**Results of a calculation of mean nearest-neighbour distance and density for crystals that contain copper**

The following table gives calculated values of mean nearest-neighbour distance and density for 9 crystals that contain copper. The calculations were carried out in MACE at the MACE-MPA-0 level. The mean atomic mass in the table is not a result of the calculations but follows directly from the chemical formula.

| crystal | structure | mean atomic mass (u) | mean nearest-neighbour distance (Å) | density (g/cm³) |
|---|---|---|---|---|
| KCu4Se3 | P4/mmm | 66.3 | 2.589 | 5.402 |
| Ni2CuSn | Heusler | 74.9 | 2.587 | 9.331 |
| NiCu2Pt | F-43m | 95.2 | 2.556 | 12.306 |
| YNi4Cu | Cmmm | 64.5 | 2.497 | 7.706 |
| Cu5Ge2 | R-3m | 66.1 | 2.477 | 7.822 |
| CdCuPb2O4 | P4/mmm | 81.8 | 2.135 | 7.976 |
| CuO | rock salt | 39.8 | 2.113 | 6.996 |
| Al2CuB6 | R-3m | 20.3 | 1.934 | 4.036 |
| Cu3N | ReO3 type | 51.2 | 1.908 | 6.116 |

Of all the crystals listed, KCu4Se3 shows the largest mean nearest-neighbour distance (2.589 Å) and Cu3N the smallest (1.908 Å). On the whole, the mean atomic mass is higher where the mean nearest-neighbour distance is larger, even if not every pair of crystals follows this pattern. An exception to the trend appears when KCu4Se3 is compared with NiCu2Pt. The mean nearest-neighbour distance of KCu4Se3, 2.589 Å, is larger than that of NiCu2Pt, 2.556 Å, and still its mean atomic mass is lower, 66.3 u against 95.2 u. With mean nearest-neighbour distance values of 2.135 Å and 2.113 Å, CdCuPb2O4 and CuO are nearly equal in this respect, while their mean atomic mass values, 81.8 u and 39.8 u, are clearly apart.